For 8 crystals of space group R3m, the formation energy and Fermi velocity given here were calculated with r2SCAN, using VASP.

```
crystal  formation energy (eV/atom)  mean Fermi velocity (×10⁵ m/s)
TaMoSiC                     -0.2093                           3.899
Cd2BiCl                     -0.3213                           3.681
NbVSiN                      -0.6951                           3.072
CdRuP2                       0.0032                           3.744
SiPb3                        0.3553                           6.707
HfGeSnC                      0.4390                           4.440
NbTeS                       -0.8577                           1.809
ZrVC2                       -0.1635                           2.845
```

The formation energy and the Fermi velocity tend to increase together: where the formation energy is higher, the Fermi velocity is mostly higher too. ZrVC2 and Cd2BiCl illustrate that the relation is not strict: ZrVC2 has the higher formation energy of the two (-0.1635 eV/atom against -0.3213 eV/atom), yet the lower Fermi velocity (2.845 ×10⁵ m/s against 3.681 ×10⁵ m/s).